# Crystals of space group I4/mmm and their density of states near the Fermi level and formation energy

For 7 crystals of space group I4/mmm I have computed the density of states near the Fermi level and formation energy with LDA, using GPAW. The results are collected in the table below. The mean atomic mass is derived from the formula of each crystal and not from the calculations.

```
crystal     mean atomic mass (u)  DOS within 0.2 eV of the Fermi level (states/eV per atom)  formation energy (eV/atom)
Hf2Hg                        186                                                        0.8                     -0.2193
YRu2Si2                       69                                                        0.5                     -0.9197
LuNi2B2C                      54                                                        0.5                     -0.5563
VW2                          140                                                        0.4                     -0.1005
Al2Ir                         82                                                        0.3                     -0.6898
Hg2SnTeSe2                   134                                                        0.3                     -0.1785
GaSe                          74                                                        0.2                     -0.4189
```

By and large, mean atomic mass and formation energy move in the same direction in this table. I note an exception in Hf2Hg and VW2. Although Hf2Hg has a higher mean atomic mass (186 u) than VW2 (140 u), its formation energy of -0.2193 eV/atom is lower than the -0.1005 eV/atom found for VW2. The formation energy ranges from -0.9197 eV/atom for YRu2Si2 to -0.1005 eV/atom for VW2.